This table collects the calculated elastic constant C33 and Debye temperature of 16 crystals of three elements. All values come from MACE-MPA-0 calculations carried out in MACE 0.3.16.

| crystal | structure | C33 (GPa) | elastic Debye temperature (K) |
|---|---|---|---|
| Fe2Ni3Pt3 | P4mm | 307.1 | 374.9 |
| InAgSb2 | P-6m2 | 74.9 | 122.6 |
| VAlN2 | P-4m2 | 238.0 | 489.5 |
| ZnNiSe2 | R-3m | 121.5 | 281.4 |
| ZrVC2 | R3m | 308.7 | 450.1 |
| Sc2PCl3 | P4/mmm | 163.9 | 402.5 |
| ScGa3O6 | P-3m1 | 258.7 | 565.9 |
| GaFe6Ge2 | P-62m | 197.5 | 309.3 |
| AlPO4 | I-4 | 62.3 | 433.8 |
| Pd4Bi3Sb | P-6m2 | 120.5 | 177.4 |
| In2CdTe4 | I-4 | 36.9 | 151.9 |
| TaNb5N6 | P-62m | 798.4 | 655.5 |
| ZrCrN2 | R-3m | 331.6 | 594.6 |
| GaIn4Sb5 | I-4m2 | 57.6 | 188.7 |
| Co2AgMo | P4/mmm | 266.3 | 374.2 |
| Sc2GaN3 | P-3m1 | 406.4 | 706.1 |

Of the crystals listed, Sc2GaN3 has the highest Debye temperature (706.1 K) and InAgSb2 the lowest Debye temperature (122.6 K). The elastic constants C33 and Debye temperatures broadly rise together: crystals with a higher elastic constant C33 mostly show a higher Debye temperature.

Compare GaFe6Ge2 with AlPO4: the elastic constant C33 is 197.5 GPa for GaFe6Ge2 and 62.3 GPa for AlPO4, so higher for GaFe6Ge2, whereas the Debye temperature of GaFe6Ge2, 309.3 K, is lower than that of AlPO4, 433.8 K. For the 3 crystals that contain indium, the Debye temperature averages 154.4 K. The remaining entries average 447.3 K.